Crystals that contain zirconium: calculated maximum zone-centre phonon frequency without LO shift, bulk modulus and Debye temperature

The table lists the maximum zone-centre phonon frequency without LO shift, bulk modulus and Debye temperature of 15 crystals that contain zirconium, calculated with PBEsol in VASP 6.6.1.

```json
[
  {"crystal": "ZrTaAl2", "structure": "P4/mmm", "max. phonon at Γ, no LO shift (cm⁻¹)": 312, "bulk modulus (GPa)": 136, "elastic Debye temperature (K)": 370.8},
  {"crystal": "ZrIrSb", "structure": "half-Heusler", "max. phonon at Γ, no LO shift (cm⁻¹)": 204, "bulk modulus (GPa)": 165, "elastic Debye temperature (K)": 319.1},
  {"crystal": "Zr3Sn", "structure": "Pm-3n", "max. phonon at Γ, no LO shift (cm⁻¹)": 233, "bulk modulus (GPa)": 111, "elastic Debye temperature (K)": 285.4},
  {"crystal": "Zr2AlSi2", "structure": "Immm", "max. phonon at Γ, no LO shift (cm⁻¹)": 441, "bulk modulus (GPa)": 141, "elastic Debye temperature (K)": 519.4},
  {"crystal": "Zr3GeO8", "structure": "P-43m", "max. phonon at Γ, no LO shift (cm⁻¹)": 726, "bulk modulus (GPa)": 234, "elastic Debye temperature (K)": 602.5},
  {"crystal": "ZrTiN2", "structure": "R-3m", "max. phonon at Γ, no LO shift (cm⁻¹)": 552, "bulk modulus (GPa)": 275, "elastic Debye temperature (K)": 766.5},
  {"crystal": "YZrHf2", "structure": "P-6m2", "max. phonon at Γ, no LO shift (cm⁻¹)": 156, "bulk modulus (GPa)": 86, "elastic Debye temperature (K)": 259.9},
  {"crystal": "ZrGaAu", "structure": "half-Heusler", "max. phonon at Γ, no LO shift (cm⁻¹)": 198, "bulk modulus (GPa)": 131, "elastic Debye temperature (K)": 283.6},
  {"crystal": "BaSrZr2O6", "structure": "Fm-3m", "max. phonon at Γ, no LO shift (cm⁻¹)": 824, "bulk modulus (GPa)": 164, "elastic Debye temperature (K)": 554.6},
  {"crystal": "ZrTiVN3", "structure": "I4mm", "max. phonon at Γ, no LO shift (cm⁻¹)": 663, "bulk modulus (GPa)": 279, "elastic Debye temperature (K)": 760.3},
  {"crystal": "BaZrAl2O6", "structure": "P2_1/c", "max. phonon at Γ, no LO shift (cm⁻¹)": 961, "bulk modulus (GPa)": 127, "elastic Debye temperature (K)": 533.5},
  {"crystal": "ZrO2", "structure": "P2_1/c", "max. phonon at Γ, no LO shift (cm⁻¹)": 738, "bulk modulus (GPa)": 179, "elastic Debye temperature (K)": 575.8},
  {"crystal": "Zr3Tl", "structure": "Pm-3n", "max. phonon at Γ, no LO shift (cm⁻¹)": 245, "bulk modulus (GPa)": 109, "elastic Debye temperature (K)": 295.9},
  {"crystal": "Zr2GaC", "structure": "P6_3/mmc", "max. phonon at Γ, no LO shift (cm⁻¹)": 579, "bulk modulus (GPa)": 138, "elastic Debye temperature (K)": 484.4},
  {"crystal": "Zr2SiN3", "structure": "P-3m1", "max. phonon at Γ, no LO shift (cm⁻¹)": 658, "bulk modulus (GPa)": 245, "elastic Debye temperature (K)": 663.3}
]
```

- The bulk modulus is highest for ZrTiVN3, at 279 GPa, and lowest for YZrHf2, at 86 GPa.
- On the whole, the Debye temperature tends to be higher where the bulk modulus is higher.
- ZrIrSb and BaZrAl2O6 run against this trend. The bulk modulus of ZrIrSb is higher (165 GPa versus 127 GPa), while its Debye temperature is lower (319.1 K versus 533.5 K).
- A similar bulk modulus does not guarantee a similar Debye temperature: ZrIrSb and BaSrZr2O6 have a bulk modulus of 165 GPa and 164 GPa, but a Debye temperature of 319.1 K and 554.6 K.